### Effective hole mass, band gap and volume per atom of crystals that contain bromine

For 8 crystals that contain bromine, the effective hole mass, band gap and volume per atom given here were computed at the r2SCAN+D3(BJ) level using VASP. The mean atomic mass is not a calculated result but follows directly from the chemical formula.

```
crystal                     hole mass (mₑ)  mean atomic mass (u)  band gap (eV)  volume per atom (Å³)
K2CdBr2F2 (P4/mmm)                    0.96                 55.49            3.6                26.840
PBr2 (P-1)                            1.46                 63.59            2.2                30.995
GeBr4 (P-43m)                         2.50                 78.45            2.7                35.704
LiAg3Br4 (Pm-3m)                      0.62                 81.27            1.4                23.141
InBr3 (C2/m)                          1.58                 88.63            3.0                31.292
CsPbBr3 (cubic perovskite)            0.17                115.96            2.0                40.976
AuBr (P4_2/ncm)                       0.70                138.44            1.9                27.484
BiBr (C2/m)                           0.46                144.44            0.9                35.005
```

Crystals with a larger effective hole mass tend to have a larger band gap as well, although the trend is not without exceptions. The trend does not hold for GeBr4 and K2CdBr2F2. Although the effective hole mass of GeBr4 is larger (2.50 mₑ compared with 0.96 mₑ), its band gap of 2.7 eV is smaller than the 3.6 eV of K2CdBr2F2. Likewise, LiAg3Br4 has a larger effective hole mass than CsPbBr3 (0.62 mₑ and 0.17 mₑ, respectively), but a smaller band gap (1.4 eV and 2.0 eV). The largest effective hole mass in the table belongs to GeBr4 (2.50 mₑ), and the smallest to CsPbBr3 (0.17 mₑ).